## Films that contain lithium compared by minimum direct gap and mean nearest-neighbour distance

Using GPAW and the PBEsol method, we computed the minimum direct gap and mean nearest-neighbour distance for 8 films that contain lithium, and the table gathers them in one place.

```
crystal           crystal structure                     film  minimum direct gap (eV)  mean nearest-neighbour distance (Å)
LiAgCl2(110)                 P4/mmm                    8.0 Å                      3.1                                 2.59
LiC(010)                       Immm                    9.6 Å                      2.9                                 1.71
LiZnSnAs2(11-20)                  –   8 Å, Zn at the surface                      0.3                                 2.53
KLiZnS2(100)                  I-4m2                    3.9 Å                      2.6                                 2.41
Li3Ag2I5(001)                     –  15 Å, Ag at the surface                      2.4                                 2.93
LiBr(10-10)                wurtzite                   10.7 Å                      4.9                                 2.47
Li3P(10-10)                P6_3/mmc                    3.6 Å                      0.9                                 2.28
Li2Se(111)             antifluorite                   13.7 Å                      3.2                                 2.56
```

The largest minimum direct gap belongs to LiBr(10-10) (4.9 eV), while LiZnSnAs2(11-20) has the smallest (0.3 eV). The mean nearest-neighbour distance does not appear to follow the minimum direct gap in any clear way for this set of crystals.